This entry collects minimum direct gap and ionisation energy of 15 films that contain phosphorus, each obtained with HSE06@PBE in GPAW 26.7.0. Structures used here come from an earlier relaxation with PBEsol.

\begin{tabular}{lrrrr}
\hline
crystal & crystal structure & film & minimum direct gap (eV) & ionisation energy (eV) \\
\hline
LiZnPS4(100) & I-4 & 8.6 Å & 3.95 & 7.01 \\
Pb2P2S7(001) & C2 & 14.6 Å & 2.79 & 6.37 \\
Al2InAs2P(010) & Cm & 4.1 Å & 2.66 & 5.99 \\
AlBPN(11-20) & R3m & 6.3 Å & 2.58 & 5.74 \\
GaAlP2(110) & I-42d & 7.7 Å & 2.43 & 6.03 \\
Ga2InP3(11-20) & P3m1 & 7.9 Å & 2.31 & 5.75 \\
Al5InAs3P3(010) & Cm & 17.9 Å & 2.19 & 5.70 \\
Al3In2AsP4(100) & Imm2 & 8.0 Å & 2.05 & 5.97 \\
Al2GaInP4(11-20) & P3m1 & 5.9 Å & 1.90 & 6.09 \\
MgSiP2(110) & I-42d & 8.1 Å & 1.84 & 5.86 \\
Ga2AsP(100) & Pmn2\_1 & 7.9 Å & 1.79 & 5.55 \\
AlGaInP3(010) & Cm & 5.9 Å & 1.55 & 5.90 \\
Al5AsP4(100) & I-4 & 8.7 Å & 1.55 & 5.65 \\
K4ZnP2(11-20) & R-3m & 8.4 Å & 0.93 & 3.24 \\
Al2B3P5(010) & Cm & 5.1 Å & 0.85 & 5.46 \\
\hline
\end{tabular}

The ionisation energy tends to follow the minimum direct gap: a larger minimum direct gap usually comes with a higher ionisation energy. AlBPN(11-20) and Al2GaInP4(11-20) go against this tendency: AlBPN(11-20) has the larger minimum direct gap (2.58 eV against 1.90 eV), yet its ionisation energy is lower (5.74 eV against 6.09 eV). The minimum direct gap of LiZnPS4(100), 3.95 eV, is the largest minimum direct gap listed, while that of Al2B3P5(010), 0.85 eV, is the smallest minimum direct gap.